The table lists surface energy and density of states near the Fermi level for 11 films with (10-10) faces that contain carbon, calculated with r2SCAN in VASP.

```
crystal,crystal structure,film,surface energy (J/m²),DOS within 0.2 eV of the Fermi level (states/eV per atom)
LiC6(10-10),P6/mmm,11.2 Å,4.0,0.266
Zr2TaC3(10-10),P-3m1,11.2 Å,3.5,0.323
Ta2NbC3(10-10),P-3m1,10.9 Å,3.4,0.356
HfTi2CN2(10-10),P-3m1,8.0 Å,3.1,0.376
Hf2TiC3(10-10),P-3m1,8.3 Å,4.2,0.485
Nb6C5N(10-10),P-31m,13.8 Å,3.4,0.486
Ta2AlC(10-10),P6_3/mmc,8.0 Å,3.1,0.490
Ti2GaC(10-10),P6_3/mmc,13.2 Å,2.7,0.496
Ta2C(10-10),CdI2 type,13.4 Å,3.9,0.559
ZrHfC2(10-10),R-3m,4.7 Å,4.2,0.861
Mo2C(10-10),P-31m,4.5 Å,3.1,0.928
```

In this set, the surface energy does not follow the density of states near the Fermi level in any clear way. Hf2TiC3(10-10) and Ta2AlC(10-10) have nearly the same density of states near the Fermi level (0.485 states/eV per atom and 0.490 states/eV per atom) but clearly different surface energy (4.2 J/m² and 3.1 J/m²). The density of states near the Fermi level ranges from 0.266 states/eV per atom for LiC6(10-10) to 0.928 states/eV per atom for Mo2C(10-10).